## The band gaps of crystals of space group P4/mmm that contain tin

For 10 crystals of space group P4/mmm that contain tin, the band gaps were calculated with PW91, using VASP 6.6.1, and are collected in the table below. The crystal structures were relaxed beforehand with PBE. Note on the mass column: these values follow from the formulas and are not calculated results.

```
crystal    mean atomic mass (u)  band gap (eV)
Sr2TaSnO6                    57            0.0
Co2AuSn                     108            0.0
Sr2NbSnO6                    48            0.0
Ni2AuSn                     108            0.0
SrCaSn2O6                    46            1.2
BaCaSn2O6                    51            0.9
Ca2TiSnO6                    34            1.8
Ba2RuSnO6                    59            0.0
Sr2TiSnO6                    44            1.9
CaSn2PbO6                    58            1.3
```

Crystals with a higher mean atomic mass tend to have a smaller band gap, though not without exception. An exception can be seen in CaSn2PbO6 and Sr2NbSnO6. With a mean atomic mass of 58 u against 48 u, CaSn2PbO6 has the higher mean atomic mass, and still its band gap is larger: 1.3 eV against 0.0 eV for Sr2NbSnO6. Although Ba2RuSnO6 and CaSn2PbO6 are nearly equal in mean atomic mass, 59 u against 58 u, they differ clearly in band gap, 0.0 eV against 1.3 eV. A mean band gap of 1.3 eV is found for the 4 crystals that contain calcium, against 0.3 eV for the remaining ones.